Calculated volume per atom and maximum zone-centre phonon frequency without LO shift for crystals of space group P3

Each row is one of 15 crystals of space group P3. The columns hold the volume per atom and maximum zone-centre phonon frequency without LO shift. We calculated them in MACE 0.3.16 with MACE-MPA-0. One caution: whether all of these crystals can actually be made is not something these calculations show. Some exist only on paper.

```
crystal       volume per atom (Å³)  max. phonon at Γ, no LO shift (cm⁻¹)
HfSi2CO8                    15.297                                1214.7
Na2PClO8                    24.929                                1098.4
HfSi2GeO8                   18.820                                1098.1
ZrSi2GeO8                   19.034                                1066.4
WSi2GeO8                    18.355                                1055.7
CaLi2MgAsPO8                11.309                                1055.1
HfSi2PbO8                   21.187                                1011.0
Li2MgPbAsPO8                11.757                                 976.6
Ba2Al3InO8                  16.536                                 925.5
Ba2Al3FeO8                  15.932                                 907.3
K4VSbO6                     17.535                                 805.1
K4NbSbO6                    18.024                                 753.0
Ta2MoN3                     11.125                                 487.5
Si2GeSnSe8                  39.405                                 340.6
Si2GeSnTe8                  50.497                                 277.8
```

In this table, the volume per atom and the maximum zone-centre phonon frequency without LO shift show no clear relation.